# Crystals with the spinel structure compared by minimum direct gaps

We calculated the minimum direct gaps of 10 crystals with the spinel structure with PBE, using FLEUR, and collect the values below. Structures used here come from earlier relaxations with PBEsol. The mean atomic mass is not a result of the calculations. It follows directly from the formula.

| crystal | mean atomic mass (u) | minimum direct gap (eV) |
|---|---|---|
| MgIr2O4 | 68 | 1.153 |
| ZnIn2S4 | 60 | 1.493 |
| ZnAl2Se4 | 62 | 1.645 |
| MgIn2S4 | 55 | 1.859 |
| Ga2CdO4 | 45 | 1.884 |
| MgAl2S4 | 30 | 2.582 |
| CdAl2O4 | 33 | 2.822 |
| MgGa2O4 | 33 | 3.374 |
| MgSc2O4 | 25 | 3.944 |
| Mg2TiO4 | 23 | 4.542 |

- The mean atomic mass and the minimum direct gap tend to move in opposite directions. Where the mean atomic mass is higher, the minimum direct gap is mostly smaller.
- Compare MgGa2O4 and MgAl2S4: the mean atomic mass is 33 u for MgGa2O4 and 30 u for MgAl2S4, while the minimum direct gap is 3.374 eV and 2.582 eV. Against the tendency, the minimum direct gap of MgGa2O4 is larger.
- The mean minimum direct gap is 2.953 eV for the 6 crystals that contain oxygen and 1.895 eV for the remaining ones.